## Computed maximum gap near the Fermi level and defect formation energy of point defects in crystals that contain tellurium

For 10 point defects in crystals that contain tellurium, the maximum gap near the Fermi level and defect formation energy given here were obtained from calculations with rev-vdW-DF2, performed in VASP.

| crystal | crystal structure | defect | max. gap near the Fermi level (eV) | defect formation energy (eV) |
|---|---|---|---|---|
| WMo3Te3Se5 | P3m1 | Se vacancy (site 2 of 5), cell of 35 atoms | 0.32 | 3.2 |
| W4Te3Se5 | Pm | W-on-Te antisite (site 2 of 3), cell of 24 atoms | 0.29 | 4.9 |
| Mo2TeSe2S | P3m1 | Mo-on-Se antisite (site 1 of 2), cell of 24 atoms | 0.26 | 4.6 |
| GeSb2Te4 | R3m | Ge-on-Sb antisite (site 1 of 2), cell of 28 atoms | 0.23 | 0.0 |
| W2TeSe3 | C2/m | Te vacancy, cell of 23 atoms | 0.45 | 2.4 |
| Ge2Sb2Te5 | P-3m1 | Sb vacancy, cell of 35 atoms | 0.48 | 1.2 |
| BiSb3Te3Se3 | R3m | Sb vacancy (site 3 of 3), cell of 29 atoms | 0.29 | 2.2 |
| Ge2As2Te5 | P-3m1 | F interstitial, cell of 37 atoms | 0.29 | -1.8 |
| WMoTe2Se2 | P-6m2 | W-on-Te antisite, cell of 24 atoms | 0.37 | 4.2 |
| WMoTe4 | Pmma | Te vacancy (next to 2 Mo and 1 W), cell of 23 atoms | 0.24 | 2.9 |

The maximum gap near the Fermi level ranges from 0.23 eV for the Ge-on-Sb antisite in GeSb2Te4 to 0.48 eV for the Sb vacancy in Ge2Sb2Te5. Within this table, the defect formation energy and the maximum gap near the Fermi level show no clear relation to each other.

The defects are treated as neutral, and their energies refer to the exchange of atoms with the pure elements.